The table below holds the maximum atomic spin moment and formation energy of 14 crystals that contain chromium, obtained from PBE calculations performed in VASP. The mean atomic mass is not a calculated result but follows from the chemical formula.

| crystal | mean atomic mass (u) | max. spin moment of an atom (μB) | formation energy (eV/atom) |
|---|---|---|---|
| CsCr2O6 (Fd-3m) | 37 | 0.6 | −1.64 |
| KLaCrO4 (Cmmm) | 42 | 2.2 | −2.39 |
| Ti3Cr7Si6 (P-62m) | 42 | 1.8 | −0.45 |
| LaCrO3 (Pnma) | 48 | 2.7 | −2.79 |
| ZrCrSi2 (Immm) | 50 | 0.0 | −0.62 |
| Cr3PtB2C (Cmcm) | 55 | 0.9 | −0.10 |
| CrHI (P6_3/mmc) | 60 | 3.6 | 0.05 |
| V3Cr2Ga6 (Pmmn) | 61 | 1.1 | −0.08 |
| Cr4Co4Ge7 (I4/mmm) | 63 | 2.6 | −0.04 |
| YCr2Fe4Ge6 (Cmcm) | 66 | 2.0 | −0.25 |
| Hf2CrMoN4 (P4mm) | 70 | 2.7 | −1.02 |
| LaLuCrGa6 (F-43m) | 87 | 2.1 | −0.43 |
| Lu2Mn3Cr (Cmcm) | 94 | 2.1 | 0.03 |
| TaCrCo (P3m1) | 97 | 1.7 | 0.18 |

At the extremes of formation energy lie TaCrCo, with 0.18 eV/atom, and LaCrO3, with −2.79 eV/atom. Crystals with a higher mean atomic mass tend to have a higher formation energy as well. Hf2CrMoN4 departs from this trend: its mean atomic mass of 70 u exceeds the 55 u of Cr3PtB2C, yet its formation energy of −1.02 eV/atom is lower than the −0.10 eV/atom of Cr3PtB2C. The comparison of LaLuCrGa6 with CrHI shows the same kind of deviation, as LaLuCrGa6 has a higher mean atomic mass, 87 u compared with 60 u, and nevertheless a lower formation energy, −0.43 eV/atom compared with 0.05 eV/atom. For the 3 crystals that contain oxygen, the formation energy averages −2.27 eV/atom, compared with −0.25 eV/atom for the rest.